### Crystals that contain magnesium, refractive index, birefringence and density

The table holds 8 crystals that contain magnesium with their refractive index, birefringence and density, all calculated with r2SCAN using the unnamed code.

```
crystal    structure  long-wavelength refractive index  birefringence, extraordinary less ordinary index  density (g/cm³)
MgGeO3           R-3                             1.838                                           -0.0814              5.0
Mg2TiSnO6         R3                             2.010                                           -0.1869              4.8
Mg2SiSnN4        I-4                             2.193                                            0.0832              4.3
CsMgBr3     P6_3/mmc                             1.708                                            0.0181              4.0
MgO2            Pa-3                             1.688                                            0.0000              3.3
Mg3ZnS4        P-43m                             2.032                                            0.0000              2.5
MgS             P3m1                             1.939                                            0.0049              2.1
K2MgH4        I4/mmm                             1.721                                           -0.0248              1.6
```

There is no clear trend linking the birefringence to the density across these rows. Mean density: 4.4 g/cm³ over the 3 crystals that contain oxygen, 2.9 g/cm³ over all others.